The bulk modulus, shear modulus, product of resistivity and mean free path and elastic constant C11 of 9 crystals that contain titanium are given in the table below. None of these values is measured: each was calculated with PBEsol in the unnamed code.

```json
[
  {"crystal": "TiNb2", "structure": "CdI2 type", "bulk modulus (GPa)": 159.07, "shear modulus (GPa)": 39.41, "resistivity × mean free path (×10⁻¹⁶ Ω m²)": 7.121, "C11 (GPa)": 207.55},
  {"crystal": "ZrTiIrMo", "structure": "F-43m", "bulk modulus (GPa)": 206.14, "shear modulus (GPa)": 86.39, "resistivity × mean free path (×10⁻¹⁶ Ω m²)": 8.006, "C11 (GPa)": 354.21},
  {"crystal": "Ti2Ru3W", "structure": "P4/mmm", "bulk modulus (GPa)": 264.56, "shear modulus (GPa)": 113.99, "resistivity × mean free path (×10⁻¹⁶ Ω m²)": 9.888, "C11 (GPa)": 450.31},
  {"crystal": "MgTiPt2", "structure": "P4/mmm", "bulk modulus (GPa)": 157.73, "shear modulus (GPa)": 80.75, "resistivity × mean free path (×10⁻¹⁶ Ω m²)": 11.209, "C11 (GPa)": 265.09},
  {"crystal": "Ti3Ru2Mo", "structure": "P4/mmm", "bulk modulus (GPa)": 217.11, "shear modulus (GPa)": 88.70, "resistivity × mean free path (×10⁻¹⁶ Ω m²)": 9.080, "C11 (GPa)": 363.60},
  {"crystal": "TiTaVN3", "structure": "P-6", "bulk modulus (GPa)": 292.93, "shear modulus (GPa)": 165.77, "resistivity × mean free path (×10⁻¹⁶ Ω m²)": 21.084, "C11 (GPa)": 507.65},
  {"crystal": "HfTiWC3", "structure": "P3m1", "bulk modulus (GPa)": 298.76, "shear modulus (GPa)": 210.63, "resistivity × mean free path (×10⁻¹⁶ Ω m²)": 14.594, "C11 (GPa)": 569.18},
  {"crystal": "TiAlC2", "structure": "R-3m", "bulk modulus (GPa)": 227.56, "shear modulus (GPa)": 99.68, "resistivity × mean free path (×10⁻¹⁶ Ω m²)": 8.465, "C11 (GPa)": 385.99},
  {"crystal": "Ti2GaC", "structure": "R-3m", "bulk modulus (GPa)": 148.08, "shear modulus (GPa)": 100.41, "resistivity × mean free path (×10⁻¹⁶ Ω m²)": 15.803, "C11 (GPa)": 321.70}
]
```

On the whole, crystals with a larger product of resistivity and mean free path also have a higher shear modulus, although the pattern is not perfect. MgTiPt2 and TiAlC2 are a case where the tendency fails, since MgTiPt2 has the larger product of resistivity and mean free path (11.209 ×10⁻¹⁶ Ω m² compared with 8.465 ×10⁻¹⁶ Ω m²) but a shear modulus that is lower (80.75 GPa compared with 99.68 GPa).